# Volume per atom, lattice parameter c, density and formation energy, computed for crystals of the NiAs type that contain bismuth

The table below lists volume per atom, lattice parameter c, density and formation energy for 10 crystals of the NiAs type that contain bismuth, all calculated with r2SCAN in VASP 6.6.1.

```
crystal,volume per atom (Å³),c (Å),density (g/cm³),formation energy (eV/atom)
NaBi,30.4,5.6483,6.345,0.0555
MgBi,27.9,6.1891,6.938,-0.1329
LiBi,23.1,5.3738,7.752,-0.2130
SnBi,31.8,7.6962,8.564,0.1270
InBi,31.0,7.4614,8.673,0.0446
AgBi,25.6,5.6438,10.262,0.1147
NiBi,19.3,5.2437,11.528,0.0138
PdBi,22.7,5.7557,11.555,-0.2975
CoBi,18.5,5.3006,12.054,0.3482
AuBi,25.7,5.5973,13.129,-0.0180
```

Of the crystals listed, SnBi has the largest volume per atom, 31.8 Å³, and CoBi the smallest, 18.5 Å³. A larger volume per atom goes, on the whole, with a larger lattice parameter c. Compared with PdBi, AuBi has a larger volume per atom, 25.7 Å³ against 22.7 Å³. Even so, its lattice parameter c of 5.5973 Å is smaller than that of PdBi, 5.7557 Å.